### Calculated shear modulus, longitudinal speed of sound, band gap and maximum zone-centre phonon frequency without LO shift of crystals that contain iodine

This entry records calculated shear modulus, longitudinal speed of sound, band gap and maximum zone-centre phonon frequency without LO shift for 8 crystals that contain iodine. All values were obtained with PBEsol as implemented in Quantum ESPRESSO 7.5.

```
crystal      structure  shear modulus (GPa)  longitudinal speed of sound (km/s)  band gap (eV)  max. phonon at Γ, no LO shift (cm⁻¹)
Li6I3N           P-3m1                 17.8                                3.75          2.028                                695.81
PbIF            P4/nmm                 12.1                                2.19          1.831                                265.91
Ba2PI             R-3m                 15.4                                3.27          1.130                                207.04
CsRbGe2I6           Pm                  3.3                                1.69          2.050                                182.73
CuI        zinc blende                 16.7                                3.43          1.166                                145.56
AgI        zinc blende                  6.5                                2.72          1.194                                107.28
AuI        zinc blende                  6.7                                2.58          0.000                                 71.11
RbI          CsCl type                  7.8                                2.38          3.419                                 62.44
```

The highest longitudinal speed of sound in the table belongs to Li6I3N, at 3.75 km/s. The lowest belongs to CsRbGe2I6, at 1.69 km/s. There is a general tendency for the longitudinal speed of sound to be higher in crystals whose shear modulus is higher. Comparing PbIF with AgI gives a counterexample. The shear modulus is higher for PbIF (12.1 GPa against 6.5 GPa), while the longitudinal speed of sound is lower (2.19 km/s against 2.72 km/s). Along CuI 3.43 km/s, AgI 2.72 km/s, AuI 2.58 km/s, where a single element moves down its group, each step brings a smaller value of the longitudinal speed of sound.

With PBEsol, calculated band gaps usually fall short of the measured ones.